Below you will find density of states near the Fermi level and volume per atom of 10 crystals of space group P2/m. The numbers come from r2SCAN+D3(BJ) calculations run in the unnamed plane-wave code.

| crystal | DOS within 0.2 eV of the Fermi level (states/eV per atom) | volume per atom (Å³) |
|---|---|---|
| ZrHfTe2Se2 | 0.081 | 28.39 |
| HfPtTe2Se2 | 0.143 | 26.74 |
| HfPtTe4 | 0.253 | 28.99 |
| ScTaBi2Cl2 | 0.378 | 25.18 |
| ScTaSb2Cl2 | 0.395 | 23.97 |
| NbSnS4 | 0.434 | 21.81 |
| TaPtSe4 | 0.509 | 22.68 |
| TaPtS4 | 0.543 | 19.89 |
| TaPtTe4 | 0.561 | 27.51 |
| TiNb2Re | 0.970 | 16.32 |

The volume per atom is largest for HfPtTe4, at 28.99 Å³, and smallest for TiNb2Re, at 16.32 Å³. In most cases a larger volume per atom goes along with a lower density of states near the Fermi level. TaPtTe4 and ScTaSb2Cl2 are a case where it does not hold. TaPtTe4 has 27.51 Å³ for volume per atom and ScTaSb2Cl2 has 23.97 Å³, yet the density of states near the Fermi level of TaPtTe4 is higher, at 0.561 states/eV per atom against 0.395 states/eV per atom. Moving down the group along TaPtS4 19.89 Å³, TaPtSe4 22.68 Å³, TaPtTe4 27.51 Å³, each step gives a larger value for the volume per atom.